This table lists the elastic constant C12, maximum zone-centre phonon frequency without LO shift and elastic constant C11 of 10 crystals of two elements, which I calculated with PET-OMAD-S in UPET. Unlike the other columns, the mean atomic mass needs no calculation beyond the formula.

\begin{tabular}{lrrrrr}
\hline
crystal & structure & C12 (GPa) & max. phonon at Γ, no LO shift (cm⁻¹) & mean atomic mass (u) & C11 (GPa) \\
\hline
AuSb2 & fluorite & 76 & 102.5 & 147 & 98 \\
CuAg3 & Cu3Au type & 108 & 192.4 & 97 & 154 \\
Zn2Si & antifluorite & 82 & 233.1 & 53 & 93 \\
NbMo3 & R-3m & 172 & 258.6 & 95 & 338 \\
LiLa & CsCl type & 23 & 293.0 & 73 & 20 \\
FeSe2 & Pa-3 & 48 & 303.0 & 71 & 315 \\
Al2In & P-3m1 & 49 & 322.6 & 56 & 76 \\
BaH2 & fluorite & 21 & 766.2 & 46 & 52 \\
GeO2 & P4\_12\_12 & 5 & 903.1 & 35 & 41 \\
WO3 & P6/mmm & 86 & 960.4 & 58 & 371 \\
\hline
\end{tabular}

On the whole, a higher elastic constant C11 goes with a higher elastic constant C12 in this table. This does not hold for FeSe2 and Zn2Si: FeSe2 has the higher elastic constant C11 of the two, 315 GPa against 93 GPa, and still the lower elastic constant C12, 48 GPa against 82 GPa. The elastic constant C12 is highest for NbMo3, at 172 GPa, and lowest for GeO2, at 5 GPa.